## Crystals that contain silicon: minimum direct gaps

Unnamed-code calculations with PBE0 gave the minimum direct gaps of the 17 crystals that contain silicon set out in the table. The geometries used here come from an earlier relaxation with PBE. Mean atomic masses are worked out from the formulae alone and are not part of the computed results.

```
crystal     structure  mean atomic mass (u)  minimum direct gap (eV)
K2BaSi4          Ima2                 46.84                    2.436
Ce2SiSnO8       I-4m2                 46.25                    3.698
HfSiO4       I4_1/amd                 45.10                    8.351
Lu2Si3N4O3    P-42_1m                 44.85                    5.323
Zr2HfSiO8        Cmmm                 43.08                    4.846
La2Si3N4O3    P-42_1m                 38.84                    5.408
CdSi2SnO7          C2                 36.30                    5.344
SnSiO4           Cmmm                 35.13                    4.360
HfSi4C5          P3m1                 35.09                    2.426
Zr2TiSiO8        Cmmm                 32.20                    4.017
ZnSi2SnO7          C2                 32.02                    5.679
ZrSiO4           Cmmm                 30.55                    3.788
Y2Si3N4O3     P-42_1m                 30.51                    5.498
ZrSi2N4            Pm                 29.06                    4.187
TiSiO4           Cmmm                 23.32                    3.410
Sc2Si3N4O3    P-42_1m                 23.18                    5.066
Mg2TiSiO6          R3                 22.06                    5.955
```

Sorting by mean atomic mass does not bring the minimum direct gap into any recognisable order here.

Whether every crystal here can actually be made is not something these calculations tell us. Some are known only on paper.